Films that contain tellurium and their calculated ionisation energy, electron affinity and band gap

What you see in the table are the ionisation energy, electron affinity and band gap of 10 films that contain tellurium, calculated with HSE06 using VASP. Before any of this, the structures had already been relaxed with PBEsol.

```
crystal             crystal structure                    film  ionisation energy (eV)  electron affinity (eV)  band gap (eV)
BaAl2Te4(100)                    I422                  12.7 Å                   5.895                     3.3            2.6
AlCuTe2(110)                    I-42d                   6.4 Å                   5.659                     4.9            0.8
Sb4Te3Se3(110)                    P-1                  14.0 Å                   5.092                     4.4            0.7
CaMgTe2(11-20)                   P3m1                  11.8 Å                   5.841                     2.6            3.2
Ge2SnTe2Se(010)                    Cm                   4.2 Å                   4.787                     3.7            1.1
GaAgTe2(110)                    I-42d                   6.7 Å                   5.766                     4.3            1.5
Ga10Hg5Te4Se6(010)                  –  9 Å, Te at the surface                   5.015                     3.8            1.2
CdHgTeS(11-20)                    R3m                   4.4 Å                   5.934                     3.5            2.4
BaTe(110)                   rock salt                  14.7 Å                   4.420                     2.4            2.0
Ge2Sb2Te5(100)                    P-1                  10.2 Å                   4.753                     4.3            0.4
```

As a rough pattern, crystals with a larger band gap tend to have a smaller electron affinity, though not every pair follows it. BaAl2Te4(100) and BaTe(110) go against the trend. BaAl2Te4(100) has the larger band gap of the two (2.6 eV versus 2.0 eV), but its electron affinity of 3.3 eV is larger than the 2.4 eV we get for BaTe(110). Averaged over the 3 crystals that contain selenium, the band gap is 1.0 eV. Over the remaining crystals it is 1.8 eV.